**Crystals that contain zirconium, calculated product of resistivity and mean free path, Drude plasma energy and volume per atom**

Below are 6 crystals that contain zirconium with their product of resistivity and mean free path, Drude plasma energy and volume per atom. All values were calculated with PBE using VASP 6.6.1.

| crystal | structure | resistivity × mean free path (×10⁻¹⁶ Ω m²) | Drude plasma energy (eV) | volume per atom (Å³) |
|---|---|---|---|---|
| ZrTiN2 | P4/mmm | 6.52 | 7.56 | 11.0 |
| ZrHf2C2N | P3m1 | 15.80 | 5.26 | 12.4 |
| ZrMoSi2 | R-3m | 15.40 | 3.71 | 17.5 |
| ZrTaGe2 | R-3m | 15.09 | 4.11 | 19.3 |
| ZrHg3 | Cu3Au type | 11.26 | 4.64 | 22.1 |
| MgZr3 | Cu3Au type | 18.83 | 2.67 | 22.4 |

Of all entries, MgZr3 has the largest volume per atom, at 22.4 Å³, and ZrTiN2 the smallest, at 11.0 Å³. The tendency is clear but not strict: a larger volume per atom usually means a lower Drude plasma energy. Compare ZrHg3 with ZrMoSi2: volume per atom 22.1 Å³ against 17.5 Å³, Drude plasma energy 4.64 eV against 3.71 eV. The volume per atom of ZrHg3 is larger, yet its Drude plasma energy is higher. Nearly equal volume per atom does not mean nearly equal Drude plasma energy. For ZrHg3 and MgZr3 the volume per atom is 22.1 Å³ and 22.4 Å³, the Drude plasma energy 4.64 eV and 2.67 eV.